## On the product of resistivity and mean free path, formation energy and electron mean free path at 300 K of crystals that contain titanium

Calculations with r2SCAN in the unnamed code gave the product of resistivity and mean free path, formation energy and electron mean free path at 300 K of 11 crystals that contain titanium, which are collected in the table below.

| crystal | structure | resistivity × mean free path (×10⁻¹⁶ Ω m²) | formation energy (eV/atom) | electron mean free path at 300 K (nm) |
|---|---|---|---|---|
| ZrTiN2 | P-6m2 | 14.608 | -1.80 | 7.9 |
| Ti4O | Pm-3m | 11.355 | -1.20 | 4.2 |
| ScTiSi | P4/nmm | 20.257 | -0.75 | 4.8 |
| TiAlCuIr | F-43m | 10.622 | -0.72 | 2.0 |
| TiTa3Si2 | Fmm2 | 14.180 | -0.65 | 4.3 |
| TiTaRu2 | Heusler | 10.095 | -0.61 | 4.3 |
| TiAl2Co | P4/mmm | 10.237 | -0.48 | 7.6 |
| TiMoSi4 | F222 | 22.216 | -0.48 | 10.0 |
| TiNi3 | Cu3Au type | 38.208 | -0.45 | 37.9 |
| TiWSi2Ge2 | F222 | 21.062 | -0.22 | 6.1 |
| Zr2TiIn | P4/mmm | 12.058 | -0.20 | 3.1 |

Of the crystals in the table, TiNi3 had the longest electron mean free path at 300 K, at 37.9 nm, and TiAlCuIr the shortest, at 2.0 nm. Crystals with a longer electron mean free path at 300 K tended to have a larger product of resistivity and mean free path as well. Compared with TiTa3Si2, TiAl2Co had a longer electron mean free path at 300 K, 7.6 nm against 4.3 nm, and yet a smaller product of resistivity and mean free path, 10.237 ×10⁻¹⁶ Ω m² against 14.180 ×10⁻¹⁶ Ω m², contrary to the tendency.